## Calculated formation energy, mean nearest-neighbour distance, band gap and effective hole mass: crystals that contain oxygen

The table below lists the formation energy, mean nearest-neighbour distance, band gap and effective hole mass of 18 crystals that contain oxygen, calculated with r2SCAN in the unnamed code.

| crystal | formation energy (eV/atom) | mean nearest-neighbour distance (Å) | band gap (eV) | hole mass (mₑ) |
|---|---|---|---|---|
| TlBiO3 (Pbcm) | -0.6841 | 2.11 | 0.48 | 1.34 |
| LiBiO2 (R-3m) | -1.3519 | 2.37 | 1.52 | 1.22 |
| Cs2Ag2SiGeO6 (C2) | -1.6652 | 1.96 | 2.00 | 1.23 |
| MgZnCd2O4 (P3m1) | -1.6674 | 2.04 | 0.59 | 0.72 |
| TaAgO3 (Fd-3m) | -2.1735 | 2.11 | 1.39 | 1.13 |
| Zr4S5O3 (Pm) | -2.3436 | 2.29 | 1.07 | 0.69 |
| Cs2NbW2SbO12 (C2/m) | -2.3736 | 2.06 | 3.29 | 1.76 |
| Mg5Cd2O7 (C2/m) | -2.3953 | 2.09 | 2.31 | 1.48 |
| Al4Ga4SiGe3O20 (P1) | -2.4679 | 1.77 | 4.02 | 2.70 |
| Ba3Ga2O6 (I4/mmm) | -2.5410 | 2.16 | 1.38 | 1.20 |
| HfSi2GeO8 (I-4m2) | -2.6848 | 1.69 | 2.24 | 1.97 |
| Zr2GeO6 (P-3m1) | -2.7753 | 2.08 | 2.69 | 1.11 |
| HfTiSiSnO8 (I-4m2) | -2.7915 | 1.81 | 3.06 | 1.51 |
| Ba3HfSn2O9 (P4/mmm) | -2.8656 | 2.24 | 2.27 | 1.88 |
| La3Lu3Ga2O10 (Fmm2) | -2.9951 | 2.14 | 0.95 | 0.98 |
| YScNb2O8 (P2) | -3.3906 | 1.95 | 4.05 | 1.91 |
| LuTaO4 (Cmc2_1) | -3.4205 | 1.99 | 4.04 | 1.86 |
| LaYTa2O8 (C2) | -3.5269 | 1.97 | 4.62 | 1.96 |

In most cases, the crystals whose band gap is larger are also those whose effective hole mass is larger. One exception is Cs2NbW2SbO12, whose band gap of 3.29 eV is larger than the 2.24 eV of HfSi2GeO8, whilst its effective hole mass, 1.76 mₑ, is smaller than 1.97 mₑ. Zr2GeO6 is another exception. Its band gap of 2.69 eV is larger than the value of 0.48 eV for TlBiO3, yet its effective hole mass, 1.11 mₑ, is smaller than that of TlBiO3 (1.34 mₑ).